Crystals that contain tin: maximum atomic spin moment, mean nearest-neighbour distance, degree of spin polarisation near the Fermi level and Fermi velocity

For 7 crystals that contain tin, maximum atomic spin moment, mean nearest-neighbour distance, degree of spin polarisation near the Fermi level and Fermi velocity were computed at the LDA level using GPAW and are summarized in the table.

| crystal | structure | max. spin moment of an atom (μB) | mean nearest-neighbour distance (Å) | degree of spin polarisation (%) | mean Fermi velocity (×10⁵ m/s) |
|---|---|---|---|---|---|
| MnRu2Sn | Heusler | 2.88 | 2.639 | 91.31 | 2.771 |
| FeIr2Sn | Heusler | 2.76 | 2.664 | 72.75 | 1.726 |
| CoSn | CsCl type | 0.41 | 2.654 | 46.29 | 2.451 |
| FeRu2Sn | Heusler | 2.85 | 2.636 | 39.37 | 3.006 |
| MnAu2Sn | Heusler | 3.67 | 2.828 | 30.54 | 6.965 |
| TiCo2Sn | Heusler | 0.82 | 2.571 | 5.99 | 2.021 |
| FeOs2Sn | Heusler | 2.56 | 2.648 | 5.11 | 2.717 |

MnAu2Sn has the highest Fermi velocity in the table (6.965 ×10⁵ m/s), and FeIr2Sn has the lowest Fermi velocity (1.726 ×10⁵ m/s). Crystals with a larger maximum atomic spin moment tend to have a higher Fermi velocity. For FeIr2Sn and CoSn the trend does not hold: FeIr2Sn has the larger maximum atomic spin moment (2.76 μB, 0.41 μB for CoSn), and its Fermi velocity of 1.726 ×10⁵ m/s is lower than the 2.451 ×10⁵ m/s of CoSn.